The following maximum atomic spin moment and gap between filled and empty levels of 12 point defects in crystals that contain titanium were calculated with SIESTA at the LDA+U level. Structures used here come from an earlier relaxation with PBEsol.

```
crystal    crystal structure                                                              defect  max. spin moment of an atom (μB)  gap between filled and empty levels (eV)
BaSrTiO4                I4mm                                        Ba vacancy, cell of 34 atoms                              0.18                                     0.000
Li2TiGeO5             P4/nmm                                          Bi-doped, cell of 36 atoms                              0.18                                     0.297
Li2TiSiO5             P4/nmm                                          Bi-doped, cell of 36 atoms                              0.20                                     0.000
Hf2TiO6                 C222                                                            12.5% Ag                              0.21                                     0.000
ZrTi3O8                   P2                                           N-doped, cell of 24 atoms                              0.63                                     0.534
TiSnO4                Pmn2_1                                        Sn vacancy, cell of 23 atoms                              0.67                                     0.000
BaTiO3                  Pmm2  N-doped, +0.8% biaxial strain in the (100) plane, cell of 40 atoms                              0.67                                     0.132
SrTiO3      cubic perovskite                                           V-doped, cell of 40 atoms                              0.89                                     0.000
Ba2ZrTiO6              Fm-3m                                           V-doped, cell of 40 atoms                              0.91                                     1.115
Ti4Bi2O11               C2/m                                           V-doped, cell of 34 atoms                              0.95                                     1.599
TiO2                P4_2/mnm                                           V-doped, cell of 24 atoms                              0.96                                     1.620
TiMnO3                   R3c                                          Mg-doped, cell of 40 atoms                              4.49                                     1.748
```

In general, the gap between filled and empty levels is larger where the maximum atomic spin moment is larger. The tendency does not hold for the Sn vacancy in TiSnO4 and Bi-doped Li2TiGeO5. With a larger maximum atomic spin moment (0.67 μB against 0.18 μB), the Sn vacancy in TiSnO4 still has a smaller gap between filled and empty levels (0.000 eV against 0.297 eV). V-doped SrTiO3 and N-doped ZrTi3O8 likewise break the trend. The maximum atomic spin moment of V-doped SrTiO3 is larger, at 0.89 μB compared with 0.63 μB, whereas its gap between filled and empty levels is smaller: 0.000 eV against 0.534 eV for N-doped ZrTi3O8.